## Crystals that contain yttrium: calculated Debye temperature and Poisson's ratio

Here we compare 11 crystals that contain yttrium in terms of their Debye temperature and Poisson's ratio. The values were computed with SevenNet-0, using SevenNet 0.13.0.

\begin{tabular}{lrrr}
\hline
crystal & structure & elastic Debye temperature (K) & Poisson's ratio \\
\hline
Na3Y3Se5S & Cm & 248 & 0.270 \\
YTaGe2O8 & I-4 & 480 & 0.340 \\
YFeNiPt3 & P-6m2 & 247 & 0.359 \\
YSc2InO6 & Cm & 356 & 0.390 \\
La2YAlO6 & R-3 & 399 & 0.336 \\
YAlIn2O6 & R3 & 475 & 0.323 \\
LaYNb2O8 & C2 & 365 & 0.345 \\
YNbO4 & P2\_1 & 485 & 0.308 \\
Y3InP4 & Pm-3m & 354 & 0.295 \\
YTlO3 & R32 & 300 & 0.359 \\
Ce2YO3 & P-3m1 & 380 & 0.338 \\
\hline
\end{tabular}

Knowing the Debye temperature of a crystal here tells us little about its Poisson's ratio, since the two do not appear to be related in any clear way. The Poisson's ratio spans a range from 0.270 for Na3Y3Se5S to 0.390 for YSc2InO6. A useful split is between the 8 crystals that contain oxygen and the others. The mean Poisson's ratio is 0.342 for the former and 0.308 for the latter.